### How crystals of space group Immm that contain carbon compare in lattice parameter b, lattice parameter a and density of states near the Fermi level

The lattice parameter b, lattice parameter a and density of states near the Fermi level shown for these 20 crystals of space group Immm that contain carbon are calculated values, obtained with r2SCAN in VASP.

| crystal | b (Å) | a (Å) | DOS within 0.2 eV of the Fermi level (states/eV per atom) |
|---|---|---|---|
| NbV3SiC3 | 4.5619 | 4.458 | 0.7 |
| NbMo3SiC3 | 4.6253 | 4.582 | 0.7 |
| Ti4VCN4 | 4.2154 | 2.990 | 0.5 |
| Ta2VC3 | 4.3875 | 3.100 | 0.4 |
| ZrW2C3 | 4.4770 | 3.131 | 0.4 |
| Ta3NbSiC3 | 4.6851 | 4.647 | 0.4 |
| Ti3CN2 | 4.2612 | 3.017 | 0.4 |
| Nb3CN2 | 4.4090 | 3.127 | 0.3 |
| Ta2Nb3C5 | 4.4805 | 3.162 | 0.3 |
| ZrNb2CN2 | 4.5180 | 3.195 | 0.3 |
| HfTi2CN2 | 4.4226 | 3.087 | 0.3 |
| TaNb2C3 | 4.4784 | 3.164 | 0.3 |
| Ta2NbC3 | 4.4728 | 3.162 | 0.3 |
| Zr3CN2 | 4.6220 | 3.275 | 0.3 |
| HfTa4C5 | 4.5018 | 3.178 | 0.3 |
| Ta2GeC | 5.3354 | 2.988 | 0.2 |
| Hf2TaC3 | 4.5662 | 3.231 | 0.2 |
| ZrTi2C3 | 4.4876 | 3.161 | 0.1 |
| Hf3Ti2C5 | 4.5365 | 3.198 | 0.1 |
| Hf4TiC5 | 4.5847 | 3.241 | 0.1 |

The largest lattice parameter a in the table belongs to Ta3NbSiC3, at 4.647 Å, and the smallest lattice parameter a to Ta2GeC, at 2.988 Å. Crystals with a larger lattice parameter a tend to have a larger lattice parameter b as well. TaNb2C3 and Ta2GeC do not fit the pattern. The lattice parameter a of TaNb2C3, 3.164 Å, is larger than that of Ta2GeC, 2.988 Å, but its lattice parameter b is smaller: 4.4784 Å versus 5.3354 Å. Splitting the table helps: the 3 entries that contain silicon average 4.562 Å in lattice parameter a, the remaining ones 3.142 Å. A close match in lattice parameter a does not guarantee one in lattice parameter b. Ti4VCN4 (2.990 Å) and Ta2GeC (2.988 Å) show this, with lattice parameters b of 4.2154 Å and 5.3354 Å.